# Crystals of space group Fmmm and their density and longitudinal speed of sound

What follows is a table of 12 crystals of space group Fmmm with their density and longitudinal speed of sound. None of the values is measured. All were calculated at the MACE-MPA-0 level using MACE.

```
crystal        density (g/cm³)  longitudinal speed of sound (km/s)
MnSnBi                   9.483                               3.169
Hf2W                    15.152                               3.526
AgW2                    16.024                               3.616
AlW2                    14.141                               4.943
Mn2Fe3                   8.238                               4.985
NiCu3O4                  5.891                               5.400
MnFe4Co6Ni4Pd            8.665                               5.574
NbMo2                    9.588                               6.410
Ta2Al9W                  7.295                               6.416
FeCo7Ni8                 8.832                               6.454
Ta2VAl9                  6.046                               6.878
TiTa2Al9                 5.879                               7.065
```

There is an inverse tendency here: a higher density usually comes with a lower longitudinal speed of sound. The tendency does not always hold. For FeCo7Ni8 the density is 8.832 g/cm³, for NiCu3O4 it is 5.891 g/cm³. The longitudinal speed of sound of FeCo7Ni8 is 6.454 km/s, which is higher than the 5.400 km/s of NiCu3O4. No crystal in the table exceeds AgW2 in density, which reaches 16.024 g/cm³ there, and none falls below TiTa2Al9, at 5.879 g/cm³.